## Change in volume per atom and distance to the site's neighbours across point defects in crystals that contain carbon, calculated values

Below are the change in volume per atom and distance to the site's neighbours for 16 point defects in crystals that contain carbon. All values come from PET-MAD-S 1.6+D3(BJ) calculations that I ran in UPET 0.3.1.

| crystal | crystal structure | defect | change in volume (%) | mean distance to neighbours (Å) |
|---|---|---|---|---|
| Si3SnC4 | P3m1 | 8.33% In, −1.5% biaxial strain in the (0001) plane | 1.13 | 2.114 |
| GeSn4C3 | P-43m | N-doped, cell of 32 atoms | −4.38 | 2.212 |
| Ti2Si3C5 | R3m | 16.7% In | 1.52 | 2.182 |
| Si3GeC2 | C2 | 25% As | −0.40 | 2.314 |
| SiPbC2 | P3m1 | 11.1% Ga | 1.07 | 2.122 |
| Al2CS | R3m | 14.3% As | 1.67 | 2.366 |
| SiC | P6_3mc | In-doped, cell of 32 atoms | 3.48 | 2.105 |
| RbCOF3 | P2_1/c | Cs-doped, cell of 48 atoms | 2.25 | 3.262 |
| ScAl3C3 | P6_3/mmc | Sn-doped, cell of 56 atoms | 1.19 | 2.156 |
| HfTiSi2C4 | P3m1 | Ga-doped, cell of 32 atoms | 0.99 | 2.055 |
| Si5Ge2SnC4 | R3 | Sb-doped, cell of 24 atoms | 2.58 | 2.475 |
| C | diamond | Al-doped, cell of 54 atoms | 3.49 | 1.761 |
| Si5Ge3C2 | C2 | Bi-doped, cell of 30 atoms | 2.61 | 2.314 |
| SrB2C2 | I4/mcm | Ga-doped, cell of 40 atoms | 3.15 | 1.832 |
| Al4C3 | R-3m | Mg-doped, cell of 28 atoms | 1.39 | 2.224 |
| Si4SnC5 | P3m1 | B-doped, cell of 40 atoms | 1.15 | 1.948 |

There is no consistent pattern linking distance to the site's neighbours to change in volume per atom among these entries. The distance to the site's neighbours of N-doped GeSn4C3, 2.212 Å, is close to that of Ti2Si3C5 with 16.7% In, 2.182 Å. Their changes in volume per atom are not close: −4.38 % for N-doped GeSn4C3 and 1.52 % for Ti2Si3C5 with 16.7% In.